For 16 crystals of space group Amm2 that contain oxygen, the longitudinal speed of sound, density and shear modulus were calculated with MACE-MPA-0 in MACE. The values are collected in the following table.

| crystal | longitudinal speed of sound (km/s) | density (g/cm³) | shear modulus (GPa) |
|---|---|---|---|
| KTi2AlO6 | 6.92 | 2.6 | 34.43 |
| MgBe3O4 | 9.40 | 2.8 | 67.64 |
| Sc2TiFeO6 | 6.75 | 2.8 | 24.11 |
| Ca3Ti2SnO9 | 6.35 | 3.5 | 32.58 |
| Mg3CdO4 | 5.94 | 3.7 | 30.91 |
| Mg2ZnCuO4 | 6.03 | 3.9 | 27.26 |
| Mg2ZnCdO4 | 5.51 | 4.3 | 27.51 |
| CaMgTi4O8 | 8.08 | 4.3 | 69.92 |
| CaTi2SnO6 | 5.62 | 4.3 | 44.37 |
| Ca8Bi3PO2 | 4.29 | 4.6 | 29.58 |
| MgZn2CdO4 | 5.20 | 4.9 | 26.77 |
| SrY4PbO8 | 5.06 | 5.9 | 36.84 |
| NaLaRu2O6 | 5.80 | 6.3 | 57.02 |
| SnPbBi2Cl2O4 | 3.10 | 7.3 | 16.10 |
| TlSn2SbO6 | 4.75 | 7.6 | 49.56 |
| ScTaPb2O6 | 4.50 | 8.6 | 52.05 |

With 8.6 g/cm³, the density of ScTaPb2O6 is the highest in the table. That of KTi2AlO6, 2.6 g/cm³, is the lowest. Crystals with a higher density tend to have a lower longitudinal speed of sound.

One counterexample is CaMgTi4O8, whose density of 4.3 g/cm³ is higher than that of Ca3Ti2SnO9 (3.5 g/cm³). Its longitudinal speed of sound of 8.08 km/s is nevertheless higher than the 6.35 km/s found for Ca3Ti2SnO9. The mean density is 7.3 g/cm³ among the 3 crystals that contain lead and 4.3 g/cm³ among the others.